The table below lists the maximum atomic spin moment and density of states near the Fermi level of 10 crystals that contain manganese, as calculated with PBE+U in VASP. The structures used here were relaxed beforehand with PBE. Unlike the other columns, the mean atomic mass was not calculated but derived from the formula.

| crystal | structure | mean atomic mass (u) | max. spin moment of an atom (μB) | DOS within 0.2 eV of the Fermi level (states/eV per atom) |
|---|---|---|---|---|
| Ba2MnCrO6 | P4/mmm | 47.76 | 3.481 | 0.51 |
| MnO | P4_2/mmc | 35.47 | 4.093 | 0.41 |
| Y2Mn2N3Cl3 | P-6m2 | 43.61 | 4.463 | 0.19 |
| Mn3Co2O5 | R-3m | 36.27 | 4.536 | 0.99 |
| Ba2MnCoO6 | P4/mmm | 48.45 | 3.139 | 0.62 |
| Mn3Cu2O5 | R-3m | 37.19 | 4.421 | 0.37 |
| Mn3Fe2O5 | R-3m | 35.65 | 4.601 | 0.37 |
| La2VMnO6 | P4/mmm | 47.97 | 4.024 | 0.30 |
| Mn2In2N3Cl3 | P-6m2 | 48.79 | 4.366 | 0.17 |
| Sc2Mn2N3Cl3 | P-6m2 | 34.82 | 4.325 | 0.16 |

The highest density of states near the Fermi level in the table belongs to Mn3Co2O5 (0.99 states/eV per atom), the lowest to Sc2Mn2N3Cl3 (0.16 states/eV per atom). For these crystals, density of states near the Fermi level and maximum atomic spin moment appear to vary independently of each other.